Crystals that contain iron: volume per atom, transverse speed of sound and elastic constant C44

MACE-MPA-0 calculations in MACE 0.3.16 supplied the volume per atom, transverse speed of sound and elastic constant C44 of the 13 crystals that contain iron in the following table.

| crystal | volume per atom (Å³) | transverse speed of sound (km/s) | C44 (GPa) |
|---|---|---|---|
| Mn3Fe3GeSn (P-6m2) | 13.0 | 2.417 | 43.3 |
| Fe9CoPd2 (P4/mmm) | 12.6 | 2.860 | 109.2 |
| Fe3Co2Ni (P-3m1) | 11.7 | 3.091 | 68.0 |
| Cr2Fe2C (P4/mmm) | 10.6 | 3.880 | 94.9 |
| FeMoP2 (P-3m1) | 12.8 | 3.834 | 190.0 |
| Fe2NiIr (P3m1) | 12.8 | 2.273 | 52.3 |
| Fe3Ni3Sn2 (P-6m2) | 13.6 | 2.417 | 50.5 |
| Mn3FeNi12 (Im-3m) | 11.4 | 3.434 | 128.8 |
| AlFe6SnC2 (Fm-3m) | 11.1 | 3.807 | 97.6 |
| FeNi2Pd (R3m) | 12.6 | 2.924 | 74.7 |
| Cr3Fe3Ni2N2 (P-4m2) | 10.6 | 3.825 | 85.7 |
| Fe2Co3Pt3 (P4mm) | 13.3 | 2.615 | 121.5 |
| FeAu7 (Fm-3m) | 17.6 | 1.085 | 28.1 |

Of the crystals in the table, FeMoP2 has the highest elastic constant C44, at 190.0 GPa, and FeAu7 the lowest, at 28.1 GPa. The transverse speed of sound and the elastic constant C44 broadly go together: crystals whose transverse speed of sound is higher mostly have a higher elastic constant C44.

The tendency fails for Cr2Fe2C relative to Mn3FeNi12: the transverse speed of sound is higher for Cr2Fe2C (3.880 km/s, as against 3.434 km/s), whereas the elastic constant C44 is lower (94.9 GPa, as against 128.8 GPa). Cr2Fe2C and FeMoP2 have almost the same transverse speed of sound (3.880 km/s and 3.834 km/s) but a clearly different elastic constant C44 (94.9 GPa and 190.0 GPa).